# Crystals that contain vanadium: Debye temperature, electron–phonon coupling constant, product of resistivity and mean free path and electron mean free path at 300 K

I calculated the Debye temperature, electron–phonon coupling constant, product of resistivity and mean free path and electron mean free path at 300 K of 12 crystals that contain vanadium with PBEsol, running the unnamed code, and set out the values in the table below.

```
crystal,structure,elastic Debye temperature (K),electron–phonon coupling λ,resistivity × mean free path (×10⁻¹⁶ Ω m²),electron mean free path at 300 K (nm)
V3CN2,Amm2,828.08,0.29,16.916,8
VWN2,Imm2,724.34,0.39,8.150,7
TaVC2,R-3m,711.56,0.77,9.209,4
VMoSiC,P3m1,607.40,0.60,11.621,2
TaVMoC2,R3m,555.55,0.89,7.952,3
HfVWC2,R3m,515.67,0.34,15.501,8
ZrTiVC2,R3m,505.83,0.40,12.685,5
Ta2V2CN,P3m1,493.84,0.37,12.359,6
V3Cu2,I4/mmm,450.20,0.46,9.907,4
V5Ru,Cmmm,424.82,0.51,6.203,5
V2W,cubic Laves,411.67,0.31,11.882,9
V2Pd,P4/nmm,353.67,0.49,9.096,5
```

I can see no clear relation between Debye temperature and product of resistivity and mean free path in this table. If I take only the 3 crystals that contain nitrogen, the mean Debye temperature comes to 682.09 K. The remaining crystals give a mean of 504.04 K. No crystal in the table exceeds V3CN2 in Debye temperature (828.08 K), and none falls below V2Pd (353.67 K).